Crystals of space group R3m: effective electron mass and minimum direct gap

We calculate the effective electron mass and minimum direct gap of 9 crystals of space group R3m with PBEsol, using VASP, and collect the values in the table below.

| crystal | electron mass (mₑ) | minimum direct gap (eV) |
|---|---|---|
| CaPCN | 1.09 | 1.749 |
| ZnPbS2 | 0.48 | 1.554 |
| BaSrPI | 0.44 | 1.321 |
| Ca2ZrSnO6 | 0.42 | 3.549 |
| Sn4SeS7 | 0.38 | 0.844 |
| ScInN2 | 0.20 | 1.333 |
| Mg2ZnCd2Te5 | 0.10 | 1.034 |
| Ga5In2P7 | 0.10 | 0.939 |
| Zn4HgTe5 | 0.05 | 0.417 |

In most cases, a crystal with a larger minimum direct gap also has a larger effective electron mass. The tendency does not hold for Ca2ZrSnO6 and ZnPbS2. With 3.549 eV against 1.554 eV, Ca2ZrSnO6 has the larger minimum direct gap, yet its effective electron mass is smaller: 0.42 mₑ against 0.48 mₑ. The calculations do not establish that all of these crystals can be made. Several of them exist only in theory.